## Crystals that contain palladium and their calculated densities of states near the Fermi level

In a series of GPAW calculations with LDA, the densities of states near the Fermi level were determined for 8 crystals that contain palladium, and the table summarizes the outcome. All calculations start from crystal structures that had been relaxed beforehand with PBEsol. The column giving the mean atomic mass is determined by the formula of each crystal rather than by the calculations.

```
crystal           mean atomic mass (u)  DOS within 0.2 eV of the Fermi level (states/eV per atom)
NiPdSi2 (Pmn2_1)                    55                                                      0.291
NiPdSi2 (P2_1/m)                    55                                                      0.309
NiPd3Si4 (R3)                       61                                                      0.348
Pd2SiGe (P2_1)                      78                                                      0.293
LaPd2P2 (I4/mmm)                    83                                                      0.303
Cu3Pd3Sn2 (Pmm2)                    93                                                      0.353
GaPd4Ge (P-6m2)                     95                                                      0.425
PdPt (R-3m)                        151                                                      1.840
```

As a rule, though not without exceptions, the crystals with a higher density of states near the Fermi level are also those with a higher mean atomic mass. One pair that departs from this trend is NiPdSi2 (P2_1/m) and Pd2SiGe. Although the density of states near the Fermi level of NiPdSi2 (P2_1/m) is higher (0.309 states/eV per atom compared with 0.293 states/eV per atom), its mean atomic mass of 55 u is lower than the 78 u found for Pd2SiGe. The calculated density of states near the Fermi level reaches its largest value for PdPt, namely 1.840 states/eV per atom, and its smallest for NiPdSi2 (Pmn2_1), namely 0.291 states/eV per atom.